# Values of mean nearest-neighbour distance, minimum direct gap, ionisation energy and surface energy for films with (110) faces

For 6 films with (110) faces, the mean nearest-neighbour distance, minimum direct gap, ionisation energy and surface energy were computed with PBE+D3(BJ) using VASP 6.6.1, and the results are given in the table.

```
crystal    crystal structure    film  mean nearest-neighbour distance (Å)  minimum direct gap (eV)  ionisation energy (eV)  surface energy (J/m²)
AlN(110)           rock salt   7.2 Å                               1.9569                    0.735                    4.43                  3.896
AlSb(110)        zinc blende  19.5 Å                               2.6612                    1.236                    4.79                  0.757
ZnTe(110)        zinc blende  10.9 Å                               2.6098                    1.713                    5.12                  0.466
GaAs(110)        zinc blende   4.0 Å                               2.4213                    1.732                    5.14                  0.675
ZnS(110)         zinc blende  11.4 Å                               2.2943                    2.390                    6.04                  0.678
LiCl(110)          rock salt  14.3 Å                               2.4360                    5.159                    6.69                  0.540
```

Of the crystals listed, LiCl(110) has the largest minimum direct gap, at 5.159 eV, and AlN(110) has the smallest, at 0.735 eV. Each crystal holds the same rank in minimum direct gap as in ionisation energy.